Crystals of space group I-4m2 that contain tellurium compared by minimum optical phonon frequency, volume per atom and maximum zone-centre phonon frequency without LO shift

The table below lists the minimum optical phonon frequency, volume per atom and maximum zone-centre phonon frequency without LO shift of 6 crystals of space group I-4m2 that contain tellurium, all calculated with PBEsol in CP2K.

| crystal | min. optical phonon at Γ (cm⁻¹) | volume per atom (Å³) | max. phonon at Γ, no LO shift (cm⁻¹) |
|---|---|---|---|
| GeBi2Te4 | −92 | 33.6 | 104.5 |
| Ga2PbTe4 | −83 | 30.8 | 218.9 |
| GeBiSbTe4 | −74 | 32.9 | 110.3 |
| PbSb2Te4 | −67 | 34.9 | 111.2 |
| Sc2GeTe4 | −30 | 28.5 | 224.5 |
| Hg3Te2Se | 18 | 33.3 | 149.1 |

Of the crystals in the table, PbSb2Te4 has the largest volume per atom, 34.9 Å³, and Sc2GeTe4 has the smallest, 28.5 Å³. Crystals with a larger volume per atom mostly have a lower maximum zone-centre phonon frequency without LO shift, although this is a tendency rather than a strict rule. The tendency does not hold for PbSb2Te4 and GeBi2Te4. The volume per atom of PbSb2Te4 is larger, 34.9 Å³ against 33.6 Å³, but its maximum zone-centre phonon frequency without LO shift, 111.2 cm⁻¹, is higher than that of GeBi2Te4, 104.5 cm⁻¹. Look for negative entries in the phonon table. By convention these are imaginary frequencies, and an imaginary frequency tells us that the structure is not stable as given.